So we have 11 crystals that contain germanium. For each, the table shows the mean nearest-neighbour distance and density, calculated with PBEsol. The code was the unnamed code.

```
crystal      structure  mean nearest-neighbour distance (Å)  density (g/cm³)
Si3Ge4Sn         I-42m                                2.426             4.49
TiTaSi3Ge         C222                                2.555             7.40
V2Mn2SiGe         P4mm                                2.372             6.83
Mn3Co2NiGe6       Cmmm                                2.430             7.72
Ba2GeO4           Pnma                                1.999             5.88
WGe2            P6_222                                2.643            12.20
Si3Ge2C           P3m1                                2.145             3.87
Ti2NbGe6          C222                                2.649             7.39
CoNiSi2Ge2        R-3m                                2.337             6.44
Si8Ge2SnC           P1                                2.200             3.58
SiGe3             C2/m                                2.406             4.64
```

For the density, the two ends are WGe2 at 12.20 g/cm³ and Si8Ge2SnC at 3.58 g/cm³. Put the density next to the mean nearest-neighbour distance. Mostly, when one goes up, so does the other.

But look at CoNiSi2Ge2 and Si3Ge4Sn. CoNiSi2Ge2 has the higher density, 6.44 g/cm³ against 4.49 g/cm³. Yet its mean nearest-neighbour distance is smaller: 2.337 Å against 2.426 Å. Another exception is Mn3Co2NiGe6 and Ti2NbGe6. Of the two, Mn3Co2NiGe6 has the higher density, 7.72 g/cm³ to 7.39 g/cm³. Yet the mean nearest-neighbour distance of Mn3Co2NiGe6 is smaller, 2.430 Å to 2.649 Å. Now group them. Crystals that contain silicon: 7 of them, mean density 5.32 g/cm³. All the others: mean density 8.30 g/cm³.

We cannot tell from these calculations whether each crystal can actually be made. Some exist only on paper.